## Effective hole mass and effective electron mass of crystals that contain molybdenum

This table holds effective hole mass and effective electron mass of 6 crystals that contain molybdenum. Each value is a GFN1-xTB result from tblite. These calculations used structures already relaxed with PBE+D3(BJ).

```
crystal    structure  hole mass (mₑ)  electron mass (mₑ)
Mo2SeS3         C2/m            1.31                1.06
W2MoSeS5          Cm            1.07                0.97
W2Mo2SeS7         Cm            0.99                0.92
WMo3S8         P-6m2            1.00                0.89
Mo4Se3S5          Pm            1.71                0.88
WMoSe3S       Pmn2_1            1.20                0.82
```

In this table, effective electron mass and effective hole mass show no clear relation. Mo4Se3S5 has the largest effective hole mass in the table, 1.71 mₑ. W2Mo2SeS7 has the smallest, 0.99 mₑ.